## The density of states near the Fermi level and lattice parameter a of crystals of space group P-6m2 that contain selenium

We calculated the density of states near the Fermi level and lattice parameter a of 11 crystals of space group P-6m2 that contain selenium. The method was r2SCAN+rVV10, and the program was the unnamed code. The results fill the table below. One column needs no calculation. The mean atomic mass comes straight from the formula.

| crystal | DOS within 0.2 eV of the Fermi level (states/eV per atom) | a (Å) | mean atomic mass (u) |
|---|---|---|---|
| Fe2SeS | 0.864 | 3.408 | 56 |
| Pt2SeS | 0.513 | 3.803 | 125 |
| Ni2SeS | 0.630 | 3.514 | 57 |
| HgSnSe2 | 0.188 | 4.223 | 119 |
| HgPbSe2 | 0.143 | 4.286 | 141 |
| CdSnSe2 | 0.197 | 4.203 | 97 |
| NbWSe4 | 0.439 | 3.380 | 99 |
| CdPbSe2 | 0.278 | 4.285 | 119 |
| Cu2SeS | 0.695 | 3.642 | 60 |
| TiTaTe2Se2 | 0.566 | 3.568 | 107 |
| TaCoTe2Se2 | 0.653 | 3.512 | 109 |

At the top for lattice parameter a stands HgPbSe2, with 4.286 Å. At the bottom stands NbWSe4, with 3.380 Å. Sort the crystals by density of states near the Fermi level, and the lattice parameter a mostly falls as you go. Not every crystal fits. Cu2SeS has a higher density of states near the Fermi level than NbWSe4, 0.695 states/eV per atom against 0.439 states/eV per atom. Yet its lattice parameter a is larger, 3.642 Å against 3.380 Å. Split the table in two. The 4 crystals that contain sulfur average 3.592 Å in lattice parameter a, the rest 3.922 Å.